### Formation energy and mean nearest-neighbour distance for a set of crystals of space group R3

The entries in the table are the formation energy and mean nearest-neighbour distance of 19 crystals of space group R3, computed with r2SCAN in VASP 6.6.1. No calculation enters the mean atomic mass. It follows from the formula of each crystal.

| crystal | formation energy (eV/atom) | mean nearest-neighbour distance (Å) | mean atomic mass (u) |
|---|---|---|---|
| LaYScAlO6 | -3.5850 | 2.01 | 39.57 |
| Y2AlInO6 | -3.2102 | 2.01 | 41.56 |
| ScAl2GaO6 | -3.1366 | 1.90 | 26.46 |
| Sc2AlBiO6 | -3.0345 | 2.00 | 42.19 |
| Al2GaInO6 | -2.6199 | 1.92 | 33.45 |
| Al2GaBiO6 | -2.4127 | 1.94 | 42.87 |
| GaCuSiSnO6 | -1.8929 | 1.86 | 37.61 |
| Li7BiO6 | -1.8671 | 1.93 | 25.25 |
| Zr6CN3 | -1.4107 | 2.27 | 60.14 |
| AlGa3Se6 | -0.5923 | 2.53 | 71.00 |
| Ru4Si3Ge | -0.5472 | 2.40 | 70.15 |
| Pt4Bi3Sb5 | -0.4268 | 2.72 | 168.00 |
| Ru4SiGe3 | -0.3566 | 2.43 | 81.28 |
| CuPdSn2 | -0.2418 | 2.64 | 101.85 |
| Ru3MoGe4 | -0.1945 | 2.45 | 86.21 |
| Ag6AsPS6 | -0.1745 | 2.31 | 67.53 |
| MgBe4Au3 | -0.1149 | 2.42 | 81.41 |
| TiW | 0.0656 | 2.59 | 115.85 |
| Si7C | 0.3089 | 2.09 | 26.08 |

Of the crystals listed, Si7C has the highest formation energy, 0.3089 eV/atom, and LaYScAlO6 the lowest, -3.5850 eV/atom. Crystals with a higher formation energy tend to have a larger mean nearest-neighbour distance as well, although the trend is not without exceptions. An exception is found in Si7C and AlGa3Se6, where the crystal with the higher formation energy, Si7C (0.3089 eV/atom against -0.5923 eV/atom), has the smaller mean nearest-neighbour distance, 2.09 Å against 2.53 Å. If we separate the 8 crystals that contain oxygen from the others, their mean formation energy is -2.7199 eV/atom against -0.3350 eV/atom.